The table below lists the maximum atomic spin moments of 12 crystals that contain manganese, calculated with LDA in SIESTA. The crystal structures had been relaxed with PBEsol before these calculations were carried out. The mean atomic mass is determined by the formula and does not depend on the calculations.

| crystal | max. spin moment of an atom (μB) | mean atomic mass (u) |
|---|---|---|
| Mn2SeS (C2/m) | 4.146 | 55.23 |
| Mn3Co4Ni5 (Pmm2) | 2.483 | 57.83 |
| MnFeNi9Pt (Amm2) | 2.919 | 69.51 |
| NaMnSb (P4/nmm) | 3.544 | 66.56 |
| MnCrSi2 (Pmn2_1) | 0.944 | 40.78 |
| MnFe3Ni5Pt3 (Pmmm) | 3.211 | 91.76 |
| MnInNiAu (P4_2/mmc) | 3.425 | 106.36 |
| MnAlNiRh (Pmmm) | 3.496 | 60.88 |
| Ca2MnCoO6 (P4/mmm) | 2.203 | 29.00 |
| MnAl5Co2PtIr (Pm) | 1.014 | 69.50 |
| TiMn2SnO6 (R3) | 4.361 | 37.24 |
| MnFePt6 (P4/mmm) | 3.762 | 160.16 |

Of the crystals in the table, TiMn2SnO6 has the largest maximum atomic spin moment (4.361 μB) and MnCrSi2 the smallest maximum atomic spin moment (0.944 μB). No clear trend links the maximum atomic spin moment to the mean atomic mass in these results. For the 3 crystals that contain cobalt, the mean maximum atomic spin moment comes to 1.900 μB. For all other crystals it is 3.312 μB.